Entries: 7 elemental crystals. For each, volume per atom, maximum zone-centre phonon frequency without LO shift, minimum optical phonon frequency and density as calculated with vdW-DF-C09 (SIESTA).

<table>
<tr><th>crystal</th><th>structure</th><th>volume per atom (Å³)</th><th>max. phonon at Γ, no LO shift (cm⁻¹)</th><th>min. optical phonon at Γ (cm⁻¹)</th><th>density (g/cm³)</th></tr>
<tr><td>Tl</td><td>hcp</td><td>29.36</td><td>90.4</td><td>32.32</td><td>11.6</td></tr>
<tr><td>Re</td><td>hcp</td><td>14.62</td><td>115.6</td><td>111.63</td><td>21.1</td></tr>
<tr><td>Te</td><td>P3_121</td><td>32.29</td><td>116.0</td><td>63.81</td><td>6.6</td></tr>
<tr><td>Cd</td><td>hcp</td><td>20.04</td><td>129.2</td><td>46.69</td><td>9.3</td></tr>
<tr><td>Ti</td><td>hcp</td><td>16.75</td><td>192.9</td><td>126.72</td><td>4.7</td></tr>
<tr><td>Ag</td><td>hcp</td><td>16.88</td><td>196.7</td><td>78.10</td><td>10.6</td></tr>
<tr><td>Mg</td><td>hcp</td><td>22.53</td><td>260.6</td><td>145.14</td><td>1.8</td></tr>
</table>

- Where the minimum optical phonon frequency is higher, the maximum zone-centre phonon frequency without LO shift is mostly higher too.
- Counterexample: minimum optical phonon frequency of Re is higher than that of Cd (111.63 cm⁻¹, 46.69 cm⁻¹), yet the maximum zone-centre phonon frequency without LO shift of Re is lower (115.6 cm⁻¹, 129.2 cm⁻¹).
- The highest minimum optical phonon frequency belongs to Mg (145.14 cm⁻¹) and the lowest to Tl (32.32 cm⁻¹).